# Table of defect formation energy and density of states near the Fermi level: point defects in crystals that contain silicon

Below are calculated values of the defect formation energy and density of states near the Fermi level for 17 point defects in crystals that contain silicon. The method throughout was r2SCAN, run in VASP.

| crystal | crystal structure | defect | defect formation energy (eV) | DOS within 0.4 eV of the Fermi level (states/eV per atom) |
|---|---|---|---|---|
| W3MoSi8 | Cmmm | Mo-on-W antisite (site 1 of 2), cell of 36 atoms | −0.48 | 0.10 |
| Pt2SiGe | Pm | Si-on-Ge antisite (site 2 of 4), cell of 32 atoms | −0.31 | 0.25 |
| Si4GeC3 | P-4m2 | Si-on-Ge antisite, cell of 32 atoms | −0.28 | 0.14 |
| Si3C | P3m1 | Si vacancy (site 1 of 9), cell of 35 atoms | 0.21 | 0.14 |
| Si2Pb3C | I-4m2 | Pb-on-Si antisite, cell of 30 atoms | 0.22 | 0.22 |
| Si5Sn3 | P3m1 | Sn vacancy (next to 1 Si and 3 Sn), cell of 31 atoms | 0.24 | 0.23 |
| HfTi2NbSi8 | Pm | Si vacancy (site 1 of 8), cell of 23 atoms | 0.32 | 0.25 |
| LaSi | Pnma | Si vacancy, cell of 31 atoms | 2.26 | 0.82 |
| VSi2 | P6_422 | V-on-Si antisite, cell of 27 atoms | 2.33 | 0.45 |
| Mo3Si5Ge | Fmm2 | Si vacancy (next to 3 Ge, 5 Mo and 2 Si), cell of 26 atoms | 2.65 | 0.38 |
| Ti3WSi3Ge | Pm | Ti vacancy (next to 2 Ge, 4 Si and 6 Ti), cell of 31 atoms | 2.70 | 0.60 |
| VCoNiSi3 | R3m | Si-on-Co antisite (next to 7 Si and 1 V), cell of 36 atoms | 2.72 | 0.47 |
| CaAl8Au4Si | P4mm | Au vacancy (site 3 of 4), cell of 27 atoms | 3.22 | 0.27 |
| ThSi2 | I4_1/amd | Th vacancy, cell of 29 atoms | 3.68 | 0.61 |
| Zr4HfTiSi4 | P4/m | Zr vacancy, cell of 29 atoms | 4.29 | 0.73 |
| PtSi | Pnma | Si-on-Pt antisite, cell of 32 atoms | 4.80 | 0.27 |
| TiTaSi4 | F222 | Si-on-Ta antisite, cell of 48 atoms | 5.09 | 0.32 |

For density of states near the Fermi level, the extremes are the Si vacancy in LaSi at 0.82 states/eV per atom and the Mo-on-W antisite in W3MoSi8 at 0.10 states/eV per atom, the former being the highest and the latter the lowest in the set. There is a general tendency in the table for a higher defect formation energy to go with a higher density of states near the Fermi level, although it does not hold for every pair. It does not hold for the Si-on-Pt antisite in PtSi against the Si vacancy in LaSi: defect formation energy 4.80 eV against 2.26 eV, but density of states near the Fermi level 0.27 states/eV per atom against 0.82 states/eV per atom, so the density of states near the Fermi level of the Si-on-Pt antisite in PtSi is lower. Likewise for the Si-on-Ta antisite in TiTaSi4 and the Ti vacancy in Ti3WSi3Ge, where the Si-on-Ta antisite in TiTaSi4 has the higher defect formation energy of the two at 5.09 eV (against 2.70 eV for the Ti vacancy in Ti3WSi3Ge) but a density of states near the Fermi level of 0.32 states/eV per atom, which is lower than the 0.60 states/eV per atom found for the Ti vacancy in Ti3WSi3Ge. Neutral defects throughout. The energies assume atoms are exchanged with the pure elements.